What you see in the table are the mean nearest-neighbour distance, ionisation energy and electron affinity of 13 films with (001) faces, calculated with PBEsol using the unnamed plane-wave code.

\begin{tabular}{lrrrrr}
\hline
crystal & crystal structure & film & mean nearest-neighbour distance (Å) & ionisation energy (eV) & electron affinity (eV) \\
\hline
SiO2(001) & P4\_12\_12 & 10.6 Å & 1.59 & 8.1 & 4.351 \\
SnSiO4(001) & P-42\_1m & 11.9 Å & 1.85 & 5.2 & 5.135 \\
ZnGeO3(001) & Pnma & 5.0 Å & 1.86 & 6.7 & 5.139 \\
GaInO3(001) & C2/m & 11.8 Å & 1.89 & 6.6 & 5.957 \\
RuWO4(001) & P-42\_1m & 17.0 Å & 1.90 & 5.3 & 5.224 \\
HfTiO4(001) & P-42\_1m & 18.5 Å & 1.91 & 5.1 & 2.673 \\
HfO2(001) & rutile & 6.4 Å & 1.94 & 6.5 & 2.269 \\
SnO2(001) & rutile & 6.4 Å & 1.99 & 6.9 & 6.065 \\
ZrO2(001) & Pnma & 9.7 Å & 1.99 & 6.2 & 2.247 \\
TaInSe2S2(001) & P2\_1/c & 9.5 Å & 2.44 & 4.7 & 4.663 \\
RhAsTe(001) & P2\_13 & 12.3 Å & 2.48 & 4.8 & 4.701 \\
InSb(001) & Pa-3 & 4.0 Å & 2.78 & 5.1 & 3.779 \\
SnSe(001) & rock salt & 14.9 Å & 2.84 & 4.1 & 3.998 \\
\hline
\end{tabular}

The ionisation energy spans from 4.1 eV for SnSe(001) up to 8.1 eV for SiO2(001). In general, a higher ionisation energy comes with a smaller mean nearest-neighbour distance in this table, with some exceptions. Not every pair fits. For SnO2(001) the ionisation energy is 6.9 eV and for SnSiO4(001) it is 5.2 eV, so SnO2(001) is ahead there. Its mean nearest-neighbour distance, however, is larger: 1.99 Å for SnO2(001), 1.85 Å for SnSiO4(001). For SnSiO4(001) and InSb(001) the ionisation energy is almost equal, 5.2 eV versus 5.1 eV. The mean nearest-neighbour distance is not: 1.85 Å versus 2.78 Å. Group the crystals into those that contain oxygen, 9 of them, and the others. The mean ionisation energy is 6.3 eV for the first group and 4.7 eV for the second.